Maximum zone-centre phonon frequency without LO shift, Debye temperature and minimum optical phonon frequency of crystals of four elements

All of the numbers in the following table come from calculations with PBEsol, run in SIESTA. They give the maximum zone-centre phonon frequency without LO shift, Debye temperature and minimum optical phonon frequency of 19 crystals of four elements.

```
crystal              max. phonon at Γ, no LO shift (cm⁻¹)  elastic Debye temperature (K)  min. optical phonon at Γ (cm⁻¹)
YScInN3 (I4mm)                                     574.90                         589.06                             79.9
Ba2TaAlO6 (P4/mmm)                                 710.56                         559.39                            108.1
SrCaSn2O6 (P4/mmm)                                 790.63                         531.46                           -131.0
SrZr2PbO6 (Fm-3m)                                  847.78                         505.34                           -176.4
Ba2TaRuO6 (Fm-3m)                                  786.64                         494.21                            129.6
SrHf2PbO6 (Fm-3m)                                  867.80                         464.97                           -155.0
Li2AlGaGe2 (R3m)                                   378.43                         442.40                             73.6
GaCu2BS4 (I-42m)                                   668.21                         424.64                             95.1
LaAlPbO4 (I4mm)                                    662.71                         419.46                             74.8
AlGa2SbP2 (P3m1)                                   402.08                         352.45                             52.0
LaCoSeO2 (Pmm2)                                    625.59                         350.85                            113.7
AlGaSbP (Pmm2)                                     401.01                         336.25                             72.7
BiCN2F (Cmcm)                                     2000.77                         332.39                             54.6
Al3CuAs2Te2 (P-4m2)                                372.91                         293.49                             47.7
GaInSbP (Pmm2)                                     302.81                         263.82                             52.5
GaIn2Sb2As (Imm2)                                  224.53                         223.78                             39.7
Zn2Cd3TeS4 (I-4m2)                                 307.92                         221.82                             26.7
Mg2Cd3TeS4 (I-4m2)                                 361.60                         210.48                             22.3
BaNa4S2Cl2 (P4/mmm)                                330.37                         192.60                            -32.3
```

As a rule of thumb for this table, a higher maximum zone-centre phonon frequency without LO shift mostly comes with a higher Debye temperature, even if not every pair of crystals follows it. The comparison of BiCN2F with YScInN3 goes against the trend. Although BiCN2F has the higher maximum zone-centre phonon frequency without LO shift of the two, 2000.77 cm⁻¹ rather than 574.90 cm⁻¹, its Debye temperature is lower: 332.39 K against 589.06 K. Among the crystals listed, 3 contain tellurium. Their Debye temperature averages 241.93 K, compared with 405.19 K for the others. Before moving on, check the sign of every phonon frequency in the table. A negative entry is the usual way of writing an imaginary frequency, and such a frequency means the structure is not stable in this form.